Calculated work function and density of states near the Fermi level for a set of films that contain platinum

Gathered in the table are 12 films that contain platinum, together with their work function and density of states near the Fermi level as calculated with the unnamed plane-wave code using r2SCAN+SOC. Structural relaxation preceded the calculations and was performed with PBEsol.

| crystal | crystal structure | film | work function (eV) | DOS within 0.2 eV of the Fermi level (states/eV per atom) |
|---|---|---|---|---|
| Pt4Si2GePb(100) | – | 7 Å, Pb at the surface | 4.48 | 0.38 |
| LaPt2SiGe(010) | – | 11 Å, La at the surface | 4.07 | 0.40 |
| PtIrSi2(001) | P2_1/m | 18.1 Å | 4.80 | 0.21 |
| GaPt(110) | – | 10 Å, Ga at the surface | 4.79 | 0.34 |
| Ni2PtSi3(001) | – | 8 Å, Pt at the surface | 4.76 | 0.34 |
| NiPtSi2(010) | Pmc2_1 | 11.6 Å | 4.72 | 0.46 |
| Pt4Si2GeSn(100) | – | 7 Å, Sn at the surface | 4.79 | 0.36 |
| Ga5Pt6Ge(110) | – | 10 Å, Ge at the surface | 4.90 | 0.37 |
| TiPt4Si2Ge(100) | – | 7 Å, Ti at the surface | 4.33 | 0.38 |
| PtIrSiGe(010) | Pmc2_1 | 6.1 Å | 4.88 | 0.28 |
| Pt4SiGe(100) | C2/m | 10.0 Å | 4.94 | 0.27 |
| SrZnGaPt(11-20) | R3m | 10.9 Å | 3.63 | 0.52 |

Of the crystals in the table, Pt4SiGe(100) has the largest work function, at 4.94 eV, while SrZnGaPt(11-20) has the smallest, at 3.63 eV. On the whole, the density of states near the Fermi level and the work function move in opposite directions: where the density of states near the Fermi level is higher, the work function is usually smaller. A counterexample is provided by Ga5Pt6Ge(110), whose density of states near the Fermi level is higher than that of GaPt(110) (0.37 states/eV per atom against 0.34 states/eV per atom) while its work function is larger (4.90 eV against 4.79 eV). Another case runs against the tendency. Although the density of states near the Fermi level of NiPtSi2(010) (0.46 states/eV per atom) is higher than that of TiPt4Si2Ge(100) (0.38 states/eV per atom), its work function, at 4.72 eV, is larger than the 4.33 eV found for TiPt4Si2Ge(100).